Minimum direct gap, volume per atom and density for a set of crystals of space group P3m1 that contain sulfur

This table holds 9 crystals of space group P3m1 that contain sulfur. The minimum direct gap, volume per atom and density shown for each were calculated with PBE in VASP 6.6.1.

| crystal | minimum direct gap (eV) | volume per atom (Å³) | density (g/cm³) |
|---|---|---|---|
| Zn6Te2SeS3 | 0.194 | 23.8 | 4.79 |
| Cd5HgSe4S2 | 0.257 | 28.7 | 5.50 |
| Cd8SeS7 | 0.668 | 26.5 | 4.70 |
| ZnCd3Se2S2 | 0.706 | 26.4 | 4.92 |
| ZnCd3S4 | 1.177 | 24.6 | 4.48 |
| Mg2ZnCdS4 | 1.919 | 23.1 | 3.19 |
| MgZn3S4 | 2.180 | 20.9 | 3.46 |
| Mg8SeS7 | 2.615 | 23.5 | 2.20 |
| Mg6Se5S | 2.634 | 26.2 | 3.02 |

The density ranges from 2.20 g/cm³ for Mg8SeS7 up to 5.50 g/cm³ for Cd5HgSe4S2. A larger minimum direct gap tends to come with a lower density here, although the pattern is not strict. Compare Cd5HgSe4S2 with Zn6Te2SeS3: with minimum direct gap values of 0.257 eV and 0.194 eV, the minimum direct gap of Cd5HgSe4S2 is larger. Its density, however, is higher, at 5.50 g/cm³ against 4.79 g/cm³. Averaged over the 4 crystals that contain magnesium, the density is 2.97 g/cm³, against 4.88 g/cm³ for the rest. Calculations of this kind do not tell us whether all of these crystals can be made, and some of them exist only on paper.